Calculated band gaps of crystals that contain lead

For 8 crystals that contain lead, we calculated band gaps with G0W0@PBE, using VASP. The results are given in the following table. The crystal structures used here had been relaxed beforehand with rVV10. The mean atomic mass listed in the table is not a calculated result. It follows directly from the chemical formula.

| crystal | mean atomic mass (u) | band gap (eV) |
|---|---|---|
| PbCl2 (P6_3mc) | 92.7 | 4.669 |
| PbI2 (R-3m) | 153.7 | 3.025 |
| PbAs2Te2S2 (R-3m) | 96.6 | 0.568 |
| SrPbPBr (Pmm2) | 101.4 | 0.982 |
| PbI2 (P6_3mc) | 153.7 | 3.010 |
| PbBr2 (P6_3mc) | 122.3 | 3.548 |
| TiSnPb2O6 (P4mm) | 67.7 | 2.442 |
| Pb2SeS (P4/nmm) | 131.4 | 0.710 |

Comparing the mean atomic mass with the band gap across the table reveals no consistent pattern. The largest band gap in the table belongs to PbCl2, at 4.669 eV, and the smallest to PbAs2Te2S2, at 0.568 eV.

The results here do not indicate whether every crystal listed can be made. Several may exist only on paper.